For 10 crystals of space group R3m, the net spin moment per atom and formation energy were calculated with PBEsol, using Quantum ESPRESSO, and are listed in the table. The mean atomic mass comes from the formula of each crystal rather than from the calculations.

```
crystal	mean atomic mass (u)	net moment per atom (μB)	formation energy (eV/atom)
MnCdTe2	105.64	1.250	-0.126
MnCdSe2	81.32	1.250	-0.388
CrAgS2	56.00	0.750	-0.486
MnCd4Se5	89.94	0.499	-0.488
MnCdS2	57.87	1.250	-0.522
LiNi3AgSbO8	38.62	0.214	-0.999
CaMnS2	39.78	1.250	-1.118
MnFeP2O6	26.87	0.100	-1.447
ScGaCuO4	34.60	0.126	-2.076
Ba3VMnO8	49.68	0.154	-2.672
```

Crystals with a larger net spin moment per atom tend to have a higher mean atomic mass as well. Compare CaMnS2 with MnCd4Se5: the net spin moment per atom is 1.250 μB for CaMnS2 and 0.499 μB for MnCd4Se5, so CaMnS2 has the larger net spin moment per atom. Its mean atomic mass, however, is lower, 39.78 u against 89.94 u.

Not all of these crystals have necessarily been made. Calculations like these cannot tell, and some exist only on paper.